# Comparing elastic constant C33, formation energy and shear modulus across crystals that contain sodium

This table lists the elastic constant C33, formation energy and shear modulus of 6 crystals that contain sodium. The values were calculated with WC in SIESTA 5.4.2. The mean atomic mass depends only on the chemical formula. It is therefore not a calculated property.

```
crystal,C33 (GPa),mean atomic mass (u),formation energy (eV/atom),shear modulus (GPa)
Na4HgAs2 (R-3m),62,63.20,-0.424,11
NaGe2 (CdI2 type),34,56.08,-0.055,16
NaAuCl2 (P4/mmm),83,72.72,-1.010,7
Na4HgSb2 (R-3m),46,76.58,-0.363,9
NaLiCu2Se2 (P4mm),49,52.49,-0.634,20
NaSbSe2 (R-3m),50,75.67,-0.691,23
```

Among these crystals, the elastic constant C33 is highest for NaAuCl2, with 83 GPa. It is lowest for NaGe2, with 34 GPa. The columns for formation energy and elastic constant C33 show a trend. The elastic constant C33 mostly decreases as the formation energy increases. One exception can be seen when Na4HgAs2 is compared with NaLiCu2Se2. Na4HgAs2 has the higher formation energy, -0.424 eV/atom against -0.634 eV/atom. But its elastic constant C33 is higher, 62 GPa against 49 GPa.